We calculated the minimum direct gaps of 16 crystals that contain phosphorus with G0W0@PBE, using VASP 6.6.1, and the results are collected in the following table. The structures entering these calculations had been optimized with PBE+D3(BJ). Only the mean atomic mass is taken directly from the formula rather than from the calculations.

| crystal | structure | minimum direct gap (eV) | mean atomic mass (u) |
|---|---|---|---|
| AlB2PN2 | Cm | 3.019 | 17.93 |
| BP | wurtzite | 3.605 | 20.89 |
| Li2P3 | C2/m | 1.433 | 21.36 |
| GaB3PN3 | P3m1 | 1.859 | 21.89 |
| AlPS4 | I222 | 4.380 | 31.03 |
| AlPS4 | P-42c | 4.427 | 31.03 |
| SiPCl | Ima2 | 2.891 | 31.50 |
| LiYPCl | R3m | 3.294 | 40.57 |
| SiPBr | Ima2 | 2.314 | 46.32 |
| LiInPCl | R3m | 2.250 | 47.05 |
| TiPBr | P3m1 | 1.918 | 52.91 |
| ScNbP2Br2 | Pm | 1.362 | 59.94 |
| Zn2PI | P3m1 | 1.690 | 72.16 |
| SiPbP2 | R3m | 1.720 | 74.31 |
| ScNbP2I2 | Pm | 1.415 | 75.60 |
| SnPbP2 | P3m1 | 1.328 | 96.96 |

The minimum direct gap ranges from 1.328 eV for SnPbP2 to 4.427 eV for AlPS4 (P-42c). For most of the crystals, a higher mean atomic mass goes together with a smaller minimum direct gap. An exception is SiPBr: its mean atomic mass (46.32 u) is higher than that of Li2P3 (21.36 u), yet its minimum direct gap (2.314 eV) is larger than that of Li2P3 (1.433 eV).